### Calculated formation energy, band gap and Poisson's ratio of crystals that contain gallium

Calculations with PBE in CP2K yield the formation energy, band gap and Poisson's ratio of 10 crystals that contain gallium, which the table collects.

```
crystal        structure  formation energy (eV/atom)  band gap (eV)  Poisson's ratio
AlGaAu      half-Heusler                      -0.348            0.0           0.3622
AlGaIn2Sb4            Cm                      -0.139            0.0           0.2599
GaIn2AsN2           Imm2                      -0.039            0.0           0.2947
GaAgSi      half-Heusler                       0.178            0.0           0.4746
GaIn2Sb2As          Imm2                      -0.162            0.0           0.2684
GaInCu2O4          P-3m1                      -1.136            0.2           0.3563
Al2GaInSb4         I-42m                      -0.166            0.4           0.2527
Al2GaSb2As          Imm2                      -0.251            0.4           0.2424
ZnGaInTe4            I-4                      -0.397            0.8           0.2496
Al3Ga2InP6          P31m                      -0.509            1.5           0.2536
```

Of the crystals in the table, GaAgSi has the highest Poisson's ratio, 0.4746, and Al2GaSb2As the lowest Poisson's ratio, 0.2424. A larger band gap is, for the most part, accompanied by a lower Poisson's ratio. The tendency does not hold for GaInCu2O4 and AlGaIn2Sb4. Although GaInCu2O4 has a larger band gap (0.2 eV, compared with 0.0 eV), its Poisson's ratio is higher: 0.3563 against 0.2599. Taking the 7 crystals that contain indium as a group, their mean Poisson's ratio is 0.2765, against 0.3597 for all others.